### Table of band gap on the k-point mesh and net spin moment per atom for crystals of space group Cmcm

The table below gives the band gap on the k-point mesh and net spin moment per atom of 21 crystals of space group Cmcm, calculated with r2SCAN in VASP. Before these calculations, the structures were relaxed with PBE+U. A gap below 0.1 eV counts as zero.

```
crystal     gap on the k-point mesh (eV)  net moment per atom (μB)
Fe4O3F5                             0.00                     0.079
In2Ni2O5                            0.00                     0.447
ZrTlCoF7                            1.64                     0.300
CsHfFeF7                            1.37                     0.400
Tl2NiF5                             0.39                     0.000
Rb3CoNiO4                           0.92                     0.222
Tl2CoO4                             0.00                     0.444
Li2VOF4                             0.40                     0.125
FeMoO3F2                            0.11                     0.000
V2CuAgO6                            0.00                     0.000
CsK2CrO3                            0.86                     0.000
RbLi2FeO3                           2.47                     0.000
MnAg2OF4                            0.00                     0.415
BaFe2C2O7                           1.13                     0.000
V2MnPb3O9                           1.30                     0.333
FeNO4                               0.83                     0.000
La3FeSnO8                           1.82                     0.385
BaVSi2O7                            1.86                     0.091
Ca3CrIr2O9                          0.00                     0.133
BaLa2Co2O7                          0.43                     0.000
HfTlNiF7                            3.06                     0.200
```

The mean net spin moment per atom is 0.030 μB for the 3 crystals that contain barium, against 0.194 μB for the rest. The band gap on the k-point mesh does not follow the net spin moment per atom in any clear way here.